## Table of band gap, elastic constant C13 and shear modulus for crystals of three elements

Each of the 14 crystals of three elements below is given with its band gap, elastic constant C13 and shear modulus. These were calculated with PBEsol in Quantum ESPRESSO.

```
crystal,structure,band gap (eV),C13 (GPa),shear modulus (GPa)
HfSiS,P4/nmm,0.00,86.1,102.36
Ti2SiN,P6_3/mmc,0.00,134.9,123.98
InBP2,R3m,0.00,60.3,42.63
ScCu2Si2,I4/mmm,0.00,101.7,73.57
WSi3C4,P3m1,0.00,90.6,147.03
In2AsP,P3m1,0.00,33.4,28.30
Cu2HgCl4,I-42m,0.00,14.6,4.24
SrAsH,R3m,0.44,23.0,22.04
Be5CdSe6,P3m1,1.42,34.9,40.38
AlAgS2,I-42d,1.81,65.2,21.10
Sr2TiO4,I4/mmm,2.00,83.2,80.42
Na2PtH4,I4/mmm,2.05,13.4,13.33
MgCd2F6,P-3m1,3.26,94.0,27.85
KHBr2,I4/mcm,4.42,7.0,7.36
```

A higher shear modulus goes with a higher elastic constant C13 in most cases here. Not every pair fits. For InBP2 the shear modulus is 42.63 GPa, for MgCd2F6 it is 27.85 GPa, so InBP2 has the higher shear modulus. Its elastic constant C13, 60.3 GPa, is still lower than that of MgCd2F6, 94.0 GPa. In2AsP against AlAgS2 is a further exception. For In2AsP the shear modulus is 28.30 GPa, for AlAgS2 it is 21.10 GPa, so In2AsP has the higher shear modulus. The elastic constant C13 of In2AsP is 33.4 GPa, which is lower than 65.2 GPa.